# Effective electron mass, density and band gap of crystals that contain yttrium

Here we consider 6 crystals that contain yttrium and report their effective electron mass, density and band gap, which were calculated at the PBEsol level with SIESTA.

| crystal | electron mass (mₑ) | density (g/cm³) | band gap (eV) |
|---|---|---|---|
| YF3 (ReO3 type) | 0.6 | 2.970 | 7.505 |
| RbYTe2 (R-3m) | 0.5 | 4.953 | 1.172 |
| Na2LaYO4 (C2/m) | 0.4 | 4.701 | 3.852 |
| YScAlN3 (C2/c) | 0.3 | 4.882 | 0.449 |
| YAlN2 (P3m1) | 0.2 | 4.204 | 1.782 |
| YAlN2 (P4/mmm) | 0.1 | 4.972 | 0.432 |

At one end of the range stands YAlN2 (P4/mmm), with a density of 4.972 g/cm³, and at the other YF3, with 2.970 g/cm³. In most cases, a crystal with a higher density than another has a smaller band gap. Not every pair follows this pattern. Although RbYTe2 has a higher density than YScAlN3, 4.953 g/cm³ versus 4.882 g/cm³, its band gap of 1.172 eV is larger than that of YScAlN3, which is 0.449 eV.